# Minimum direct gap and effective electron mass across crystals of four elements

We run PBE calculations in Quantum ESPRESSO 7.5 on 12 crystals of four elements and collect their minimum direct gap and effective electron mass in the table below. We take the crystal structures as relaxed beforehand with r2SCAN, and compute everything here on top of them. We don't compute the mean atomic mass. It follows directly from the chemical formula.

```
crystal    structure  minimum direct gap (eV)  electron mass (mₑ)  mean atomic mass (u)
SiGeN2O           Cc                    3.959               0.437                  28.9
Zr2HfTiO8      I-42m                    3.595               2.978                  44.7
La2ScAlO6       I4/m                    3.551               0.685                  44.6
ZrSiN2O           Cc                    3.395               2.231                  32.7
La2ScAlO6     P4/mmm                    2.957               0.594                  44.6
Y2ScAlO6      P4/mmm                    2.425               0.500                  34.6
Cs2InAgF6      Fm-3m                    2.104               0.436                  60.2
LaNbPb2O6       Pmm2                    2.094               0.410                  74.2
CsPbBr2Cl     P4/mmm                    1.723               0.218                 107.1
AlB2PN2         P3m1                    1.308               0.407                  17.9
Cs2KInI6       Fm-3m                    1.290               0.335                 118.1
GaB2PN2         P3m1                    0.834               0.329                  25.1
```

The minimum direct gap runs from 0.834 eV for GaB2PN2 up to 3.959 eV for SiGeN2O. Minimum direct gap and effective electron mass tend to move together here: a larger minimum direct gap usually comes with a larger effective electron mass. SiGeN2O breaks this: its minimum direct gap is 3.959 eV against 3.395 eV for ZrSiN2O, so it has the larger minimum direct gap, yet its effective electron mass of 0.437 mₑ is smaller than the 2.231 mₑ of ZrSiN2O. We also see it for CsPbBr2Cl compared with Cs2KInI6: CsPbBr2Cl has the larger minimum direct gap, 1.723 eV to 1.290 eV, while its effective electron mass of 0.218 mₑ is smaller than the 0.335 mₑ we get for Cs2KInI6. Zr2HfTiO8 and La2ScAlO6 (I4/m) have almost the same minimum direct gap, 3.595 eV and 3.551 eV, but their effective electron mass differs clearly: 2.978 mₑ against 0.685 mₑ. We get a mean minimum direct gap of 3.139 eV for the 7 crystals that contain oxygen and 1.452 eV for all the others.